Density and mean nearest-neighbour distance of crystals of two elements

We calculate the density and mean nearest-neighbour distance of 12 crystals of two elements with PBE, running ABINIT, and collect the results in this table. The calculations do not produce the mean atomic mass. We compute it from the formula.

| crystal | density (g/cm³) | mean nearest-neighbour distance (Å) | mean atomic mass (u) |
|---|---|---|---|
| PdIr (P4/mmm) | 16.78 | 2.749 | 149 |
| PdPt (R-3m) | 16.20 | 2.787 | 151 |
| TaN (rock salt) | 15.03 | 2.208 | 97 |
| LuRu5 (P6/mmm) | 11.29 | 2.662 | 113 |
| AgMo (R-3m) | 10.23 | 2.772 | 102 |
| HfC (R3m) | 9.96 | 2.168 | 95 |
| InCd (WC type) | 7.34 | 3.267 | 114 |
| ZrC (rock salt) | 6.55 | 2.357 | 52 |
| MoSi2 (I4/mmm) | 6.20 | 2.605 | 51 |
| ScZr3 (Cu3Au type) | 5.69 | 3.204 | 80 |
| YH3 (ReO3 type) | 1.98 | 2.128 | 23 |
| LiMg (CsCl type) | 1.28 | 2.973 | 16 |

A higher mean atomic mass generally goes with a higher density in this table. InCd breaks the pattern relative to TaN. Its mean atomic mass is higher (114 u against 97 u), while its density is lower (7.34 g/cm³ against 15.03 g/cm³). Density equals mean atomic mass over volume per atom. The mean atomic mass is higher for InCd, but its volume per atom of 25.70 Å³ exceeds the 10.77 Å³ of TaN, so InCd has the lower density. PdIr has the highest density in the table, at 16.78 g/cm³, and LiMg has the lowest, at 1.28 g/cm³. Measured volumes are usually slightly smaller than those from PBE, and measured densities slightly higher.